Each row of the table is one of 8 crystals that contain cadmium. The columns give the basal-plane lattice thermal conductivity at 300 K and mean nearest-neighbour distance. These are results of r2SCAN calculations in the unnamed plane-wave code.

<table>
<tr><th>crystal</th><th>structure</th><th>basal-plane lattice thermal conductivity at 300 K (W/(m K))</th><th>mean nearest-neighbour distance (Å)</th></tr>
<tr><td>CdAg2SiSe4</td><td>I-42m</td><td>0.59</td><td>2.4298</td></tr>
<tr><td>CdAg2GeSe4</td><td>I-42m</td><td>0.60</td><td>2.4863</td></tr>
<tr><td>CdAg2SnSe4</td><td>I-42m</td><td>0.77</td><td>2.5984</td></tr>
<tr><td>Cd3HgS4</td><td>P3m1</td><td>3.60</td><td>2.5484</td></tr>
<tr><td>Cd4Te3Se</td><td>P-4m2</td><td>4.68</td><td>2.7778</td></tr>
<tr><td>ZnCd3Se4</td><td>P3m1</td><td>4.70</td><td>2.5785</td></tr>
<tr><td>Mg2ZnCd2Te5</td><td>R3m</td><td>5.25</td><td>2.7606</td></tr>
<tr><td>Zn5Cd2Te7</td><td>R3m</td><td>6.11</td><td>2.6726</td></tr>
</table>

The basal-plane lattice thermal conductivity at 300 K ranges from 0.59 W/(m K) for CdAg2SiSe4 to 6.11 W/(m K) for Zn5Cd2Te7. As a rule, a larger mean nearest-neighbour distance goes with a higher basal-plane lattice thermal conductivity at 300 K in this table. An exception is Cd4Te3Se. Its mean nearest-neighbour distance of 2.7778 Å is larger than the 2.6726 Å of Zn5Cd2Te7. Its basal-plane lattice thermal conductivity at 300 K of 4.68 W/(m K) is lower than the 6.11 W/(m K) of Zn5Cd2Te7. Take the 3 crystals that contain silver. Their basal-plane lattice thermal conductivities at 300 K average 0.65 W/(m K). The remaining crystals average 4.87 W/(m K). The series CdAg2SiSe4 0.59 W/(m K), CdAg2GeSe4 0.60 W/(m K), CdAg2SnSe4 0.77 W/(m K) replaces one element by the next one down the group. Each step raises the basal-plane lattice thermal conductivity at 300 K.